## Volume per atom, transverse speed of sound and shear modulus of crystals of two elements

This table brings together 18 crystals of two elements and their volume per atom, transverse speed of sound and shear modulus. The numbers come from MACE-MPA-0 calculations run in MACE 0.3.16.

```
crystal     structure  volume per atom (Å³)  transverse speed of sound (km/s)  shear modulus (GPa)
GeC3            P-4m2                 8.743                               5.5               157.21
TiSi2          P6_222                13.916                               5.3               115.91
RuO2             Pa-3                10.025                               4.0               115.27
NiMo           P4/mmm                13.401                               2.9                79.04
Cu2Mo          P6/mmm                13.007                               2.9                77.21
NbN         rock salt                11.019                               2.8                63.73
CoCu          WC type                11.439                               2.6                59.22
Pt3Sn      Cu3Au type                16.706                               1.7                49.97
Si13Ge            R3m                20.614                               4.4                48.27
Pd2Si    antifluorite                15.696                               2.3                44.52
Zr3C           P6_322                18.838                               2.5                39.29
Si5Sn            Imm2                22.762                               3.5                39.10
PbO         rock salt                18.330                               1.8                32.53
HfPt        CsCl type                18.527                               1.4                32.12
LaSi6          P4/nbm                18.207                               2.6                26.40
PrMg3           Fm-3m                25.412                               2.7                26.24
MgCd             Pmma                21.508                               1.8                16.27
AcN          wurtzite                25.057                               1.3                12.88
```

No crystal here goes above the shear modulus of GeC3, which is 157.21 GPa, or below that of AcN, which is 12.88 GPa. The volume per atom and the shear modulus mostly pull in opposite directions here: a larger volume per atom usually comes with a lower shear modulus. Not all crystals follow this pattern. The volume per atom is larger for TiSi2 (13.916 Å³) than for NbN (11.019 Å³), whereas the shear modulus of TiSi2 (115.91 GPa) is higher than that of NbN (63.73 GPa).